**A comparison of degree of spin polarisation near the Fermi level and mean nearest-neighbour distance across crystals of two elements**

The degree of spin polarisation near the Fermi level and mean nearest-neighbour distance of 7 crystals of two elements are given in the table below. None of these values is measured: each was calculated with PBEsol in VASP.

```
crystal  structure  degree of spin polarisation (%)  mean nearest-neighbour distance (Å)
CoNi3     P6_3/mmc                            78.68                                 2.44
Fe3Ni2        R-3m                            64.56                                 2.39
CoCu3         Cmme                            48.32                                 2.41
Ni3Ru5       Im-3m                            20.10                                 2.53
NiRh          R-3m                            19.05                                 2.56
MnPd5         Cmmm                            12.72                                 2.71
Co5Ru         Amm2                            11.96                                 2.45
```

CoNi3 comes out with the highest degree of spin polarisation near the Fermi level in the table, 78.68 %, whilst Co5Ru has the lowest degree of spin polarisation near the Fermi level, 11.96 %. On the whole, crystals with a higher degree of spin polarisation near the Fermi level have a smaller mean nearest-neighbour distance, although the pattern is not perfect. One exception concerns NiRh and Co5Ru. The degree of spin polarisation near the Fermi level is higher for NiRh (19.05 %) than for Co5Ru (11.96 %), while the mean nearest-neighbour distance of NiRh, at 2.56 Å, is larger than that of Co5Ru, at 2.45 Å.